This table collects transverse speed of sound, elastic constant C12, density and mean nearest-neighbour distance for 11 crystals of four elements, each calculated with SevenNet-l3i5 in SevenNet 0.13.0. Whether each of these crystals can be made is not settled by such calculations, and some of them exist only on paper.

| crystal | structure | transverse speed of sound (km/s) | C12 (GPa) | density (g/cm³) | mean nearest-neighbour distance (Å) |
|---|---|---|---|---|---|
| CoNiW2Si2 | R-3m | 1.7 | 168 | 10.2 | 2.3901 |
| ScFeBi2O6 | R3 | 2.5 | 109 | 7.6 | 2.0969 |
| ZnCdNiSn | P3m1 | 1.4 | 46 | 7.5 | 2.5586 |
| La2LuYO6 | P3m1 | 1.8 | 136 | 7.0 | 2.3151 |
| La2TiSnO6 | R-3 | 2.3 | 109 | 6.1 | 2.1130 |
| LuY2ScO6 | P-6m2 | 3.4 | 129 | 5.7 | 2.1513 |
| Sr3LiTaO6 | R-3c | 2.9 | 75 | 5.7 | 2.1715 |
| ZnCu2GeSe4 | I-4 | 2.0 | 50 | 5.3 | 2.4299 |
| AlGaIn2Sb4 | R3m | 1.7 | 27 | 5.1 | 2.7543 |
| BaGa2Si2O8 | P-3 | 2.9 | 67 | 3.7 | 1.7472 |
| Mg3Zn2Se2S3 | R3m | 2.4 | 44 | 3.3 | 2.4284 |

Crystals with a larger mean nearest-neighbour distance mostly have a lower transverse speed of sound. Compare LuY2ScO6 with ScFeBi2O6. LuY2ScO6 has the larger mean nearest-neighbour distance, 2.1513 Å against 2.0969 Å, and still its transverse speed of sound of 3.4 km/s is higher than the 2.5 km/s of ScFeBi2O6. La2TiSnO6 and LuY2ScO6 have nearly the same mean nearest-neighbour distance, 2.1130 Å and 2.1513 Å, but clearly different transverse speeds of sound, 2.3 km/s and 3.4 km/s. A mean transverse speed of sound of 2.6 km/s holds for the 6 crystals that contain oxygen, against 1.8 km/s for the rest.